**Computed density of states near the Fermi level, outward shift of the neighbours, defect formation energy and maximum shift of a host atom of point defects in crystals that contain lead**

The following table covers 9 point defects in crystals that contain lead. It shows their calculated density of states near the Fermi level, outward shift of the neighbours, defect formation energy and maximum shift of a host atom, obtained with PBE in the unnamed plane-wave code.

\begin{tabular}{lrrrrrr}
\hline
crystal & crystal structure & defect & DOS within 0.4 eV of the Fermi level (states/eV per atom) & mean outward shift of neighbours (Å) & defect formation energy (eV) & max. shift of a host atom (Å) \\
\hline
Ti6GaPb & P-6m2 & Pb-on-Ti antisite (site 2 of 2), cell of 24 atoms & 1.2 & 0.060 & 1.3 & 0.2 \\
CdPbTe2 & R-3m & Pb-on-Te antisite, cell of 28 atoms & 0.2 & 0.050 & 1.6 & 0.2 \\
Li7Pb2 & Cmmm & Li-on-Pb antisite (next to 13 Li and 1 Pb), cell of 36 atoms & 0.2 & 0.050 & 1.6 & 0.1 \\
BaNb2PbO6 & P4/mmm & O vacancy (site 2 of 2), cell of 29 atoms & 0.3 & 0.026 & 4.8 & 0.5 \\
GaHg2PtPb2 & R-3m & Pt vacancy, cell of 23 atoms & 0.4 & -0.060 & 0.9 & 0.4 \\
Ti2CdPb & I4/mmm & Pb vacancy, cell of 31 atoms & 1.0 & -0.071 & 1.6 & 0.2 \\
Pd3Pb2As & R-3m & Pd-on-Pb antisite, cell of 24 atoms & 0.5 & -0.075 & 0.2 & 0.3 \\
Ba3HfPb2O9 & P4/mmm & Hf-on-Ba antisite (site 2 of 2), cell of 30 atoms & 0.1 & -0.344 & 3.9 & 0.5 \\
ZnPb & CsCl type & Zn-on-Pb antisite, cell of 32 atoms & 0.4 & -0.422 & -0.6 & 0.9 \\
\hline
\end{tabular}

Of all the crystals here, the Pb-on-Ti antisite in Ti6GaPb has the largest outward shift of the neighbours, with 0.060 Å. The smallest outward shift of the neighbours is found for the Zn-on-Pb antisite in ZnPb, with −0.422 Å. For most crystals here, the maximum shift of a host atom and the outward shift of the neighbours change in opposite directions. A larger maximum shift of a host atom usually comes with a smaller outward shift of the neighbours. The tendency does not hold everywhere. Take the O vacancy in BaNb2PbO6 and the Pd-on-Pb antisite in Pd3Pb2As. The maximum shift of a host atom of the O vacancy in BaNb2PbO6 is 0.5 Å and that of the Pd-on-Pb antisite in Pd3Pb2As is 0.3 Å, so the O vacancy in BaNb2PbO6 has the larger maximum shift of a host atom. Even so, the outward shift of the neighbours of the O vacancy in BaNb2PbO6 is larger than that of the Pd-on-Pb antisite in Pd3Pb2As, 0.026 Å compared with −0.075 Å. The defects have no charge. When atoms are added or removed, they are exchanged with the pure elements, and the energies are given on that basis.